**Films with (110) faces that contain silicon, calculated mean nearest-neighbour distance and surface energy**

The table lists mean nearest-neighbour distance and surface energy for 11 films with (110) faces that contain silicon. All values were calculated with SevenNet-l3i5 in SevenNet.

```
crystal        crystal structure    film  mean nearest-neighbour distance (Å)  surface energy (J/m²)
CaLi2Si(110)              P4/mmm   5.0 Å                                2.701                  0.336
Ni2SiGe(110)                Pmm2   4.6 Å                                2.314                  0.713
In2Si2O7(110)               C2/m  15.6 Å                                1.734                  0.789
NiPdSi2(110)                Pmm2   6.8 Å                                2.339                  0.829
Li2SiO3(110)              Cmc2_1   9.3 Å                                1.715                  0.911
NiPtSi2(110)                P4mm   4.6 Å                                2.349                  0.921
CoNiSi2(110)                Pmm2   8.6 Å                                2.294                  0.995
WSiGe(110)                  I4mm  11.6 Å                                2.594                  1.587
CoSi2(110)              fluorite   5.6 Å                                2.314                  1.680
FeCo2Si(110)             Heusler   7.8 Å                                2.377                  1.720
Mn2CoSi(110)               F-43m   7.9 Å                                2.375                  2.043
```

The highest surface energy is found for Mn2CoSi(110), with 2.043 J/m². The lowest is found for CaLi2Si(110), with 0.336 J/m². For these crystals, the mean nearest-neighbour distance and the surface energy appear unrelated. The 4 crystals that contain cobalt have a mean surface energy of 1.609 J/m². The others have a mean of 0.869 J/m². NiPtSi2(110) and Mn2CoSi(110) are close in mean nearest-neighbour distance (2.349 Å, 2.375 Å) but not in surface energy (0.921 J/m², 2.043 J/m²).